Using VASP at the PBEsol level, the elastic constant C12, elastic constant C44 and elastic constant C13 were worked out for 7 crystals of space group I-4, as the table shows. No calculation was needed for the mean atomic mass, which followed from each formula.

```
crystal     C12 (GPa)  mean atomic mass (u)  C44 (GPa)  C13 (GPa)
HfSi4C5           132                  35.1        133        152
InB4Sb4P           52                  67.6         81         58
BeSO4             -22                  17.5         34         25
BeSeO4            -11                  25.3         29         25
BaSrW2O8           61                  60.1         28         45
GaInAg2Se4         51                  89.5         22         51
BeTeO4             -9                  33.4         18         17
```

At one end of the range was HfSi4C5, with an elastic constant C44 of 133 GPa. At the other was BeTeO4, with 18 GPa. The elastic constant C13 and the elastic constant C44 tended to go up together in this table. A counterexample came from GaInAg2Se4 and BeSO4: with 51 GPa the elastic constant C13 of GaInAg2Se4 was higher than the 25 GPa of BeSO4, but its elastic constant C44 of 22 GPa was lower than 34 GPa. Where only one element changed, moving down its group, the elastic constant C44 went down steadily: BeSO4 34 GPa, BeSeO4 29 GPa, BeTeO4 18 GPa. The 4 crystals that contain oxygen had a mean elastic constant C44 of 27 GPa, the rest one of 79 GPa.